**Computed formation energy and mean nearest-neighbour distance of selected crystals of space group P6_3/mmc**

Each row of the table is one of 7 crystals of space group P6_3/mmc. The columns give the formation energy and mean nearest-neighbour distance. All entries were obtained with MACE-MPA-0 in MACE.

| crystal | formation energy (eV/atom) | mean nearest-neighbour distance (Å) |
|---|---|---|
| LiHgSn | -0.19 | 2.98 |
| NbMoN2 | -0.70 | 2.18 |
| ScInO2 | -2.59 | 2.16 |
| Zn4AlGaO7 | -1.93 | 1.97 |
| Zr2SeC | -1.20 | 2.46 |
| VRu3 | -0.13 | 2.65 |
| BaAgBi | -0.67 | 3.17 |

Where the mean nearest-neighbour distance is larger, the formation energy is mostly higher too. BaAgBi and VRu3 go against this tendency. BaAgBi has the larger mean nearest-neighbour distance, 3.17 Å against 2.65 Å. Yet its formation energy is lower, -0.67 eV/atom against -0.13 eV/atom. NbMoN2 and ScInO2 have nearly the same mean nearest-neighbour distance, 2.18 Å and 2.16 Å. Their formation energies differ clearly, -0.70 eV/atom against -2.59 eV/atom.